Calculated values of the formation energy, transverse speed of sound and mean nearest-neighbour distance are given below for 13 crystals that contain tantalum. They were obtained with PET-OMat-S, using UPET.

| crystal | formation energy (eV/atom) | transverse speed of sound (km/s) | mean nearest-neighbour distance (Å) |
|---|---|---|---|
| Ta2Nb3N5 (R-3m) | −0.92 | 2.51 | 2.201 |
| TaMn6PtN2 (P4/mmm) | −0.31 | 2.86 | 2.076 |
| Ta3Ga (Pm-3n) | −0.09 | 1.76 | 2.676 |
| TaVMoP3 (P3m1) | −0.78 | 3.92 | 2.447 |
| TaPt5 (C2/m) | −0.55 | 2.15 | 2.764 |
| TaNi (P4/nmm) | −0.24 | 2.25 | 2.587 |
| HfTa2WSi4 (Pm) | −0.42 | 2.94 | 2.534 |
| Ta5Nb5Ge6 (Cm) | −0.41 | 3.14 | 2.641 |
| TaPt2Si3 (Pmc2_1) | −0.59 | 2.59 | 2.477 |
| TiTa3P4 (Pm-3m) | −0.60 | 2.83 | 2.521 |
| Ta6W (Fmmm) | −0.01 | 1.59 | 2.821 |
| TaNbCo6 (P4/mmm) | −0.20 | 3.25 | 2.572 |
| TaCrN2 (Imm2) | −0.87 | 4.15 | 2.122 |

A tendency is seen for the mean nearest-neighbour distance to increase with the formation energy: crystals with a higher formation energy mostly show a larger mean nearest-neighbour distance. An exception is provided by TaMn6PtN2 and TiTa3P4. The formation energy is higher for TaMn6PtN2, at −0.31 eV/atom compared with −0.60 eV/atom, yet the mean nearest-neighbour distance of TaMn6PtN2 is smaller, at 2.076 Å compared with 2.521 Å. Another deviation is observed for TaNbCo6 and TaPt5. Of the two, the higher formation energy belongs to TaNbCo6, at −0.20 eV/atom against −0.55 eV/atom, whereas the mean nearest-neighbour distance of TaNbCo6 is smaller, at 2.572 Å against 2.764 Å. The formation energy ranges from −0.92 eV/atom for Ta2Nb3N5 to −0.01 eV/atom for Ta6W.